Calculated values of formation energy, Poisson's ratio, elastic constant C12 and minimum optical phonon frequency follow for 10 crystals of space group R3m. Method: PBEsol. Program: unnamed code.

| crystal | formation energy (eV/atom) | Poisson's ratio | C12 (GPa) | min. optical phonon at Γ (cm⁻¹) |
|---|---|---|---|---|
| VWC2 | 0.295 | 0.3927 | 201.2 | 123 |
| ZrTiGe | −0.269 | 0.3586 | 92.9 | 194 |
| Mg2Zn5Te6S | −0.529 | 0.3293 | 33.2 | 19 |
| MgInAsSe | −0.648 | 0.3259 | 38.5 | 45 |
| GaCdSbSe | −0.335 | 0.3017 | 34.1 | 38 |
| Ti7NbC4 | −0.696 | 0.2907 | 96.4 | 194 |
| ZnAlSbTe | −0.254 | 0.2799 | 33.7 | 44 |
| Ga4In3Sb7 | −0.076 | 0.2786 | 30.6 | 22 |
| SnPb3Te2Se2 | −0.428 | 0.2532 | 23.6 | 38 |
| Si9Ge5 | 0.015 | 0.2211 | 47.3 | 46 |

Crystals with a higher elastic constant C12 mostly have a higher minimum optical phonon frequency as well. Compare Mg2Zn5Te6S and SnPb3Te2Se2. Elastic constant C12: 33.2 GPa and 23.6 GPa. Minimum optical phonon frequency: 19 cm⁻¹ and 38 cm⁻¹. So Mg2Zn5Te6S has the higher elastic constant C12 but the lower minimum optical phonon frequency. For crystals that contain tellurium (3 of them), the average elastic constant C12 is 30.2 GPa. For the others it is 77.3 GPa.